Density of states near the Fermi level and volume per atom across a set of crystals of space group P3m1 that contain silver

Below are density of states near the Fermi level and volume per atom for 12 crystals of space group P3m1 that contain silver. Every value is a calculated result. The calculations used PBE and were run in VASP.

| crystal | DOS within 0.2 eV of the Fermi level (states/eV per atom) | volume per atom (Å³) |
|---|---|---|
| Al3CoAg2 | 0.5 | 15.4 |
| AgRh2Ru | 1.4 | 14.9 |
| CuAgSnBi | 0.4 | 23.1 |
| AgPt2Ru | 1.2 | 15.7 |
| Cs5Ag3 | 0.7 | 69.2 |
| InAgSeO | 0.5 | 21.5 |
| InAgAu2Sn | 0.3 | 22.6 |
| InCuAgPd | 0.3 | 17.2 |
| AlCuAg | 0.3 | 15.3 |
| InAg | 0.3 | 22.0 |
| InCuAg | 0.3 | 17.7 |
| K5Ag3 | 0.5 | 52.3 |

- The volume per atom is largest for Cs5Ag3 (69.2 Å³) and smallest for AgRh2Ru (14.9 Å³).
- No clear tendency links the volume per atom to the density of states near the Fermi level in these data.
- Al3CoAg2 and AgPt2Ru have nearly the same volume per atom, 15.4 Å³ and 15.7 Å³. Their density of states near the Fermi level differs clearly, with 0.5 states/eV per atom for Al3CoAg2 and 1.2 states/eV per atom for AgPt2Ru.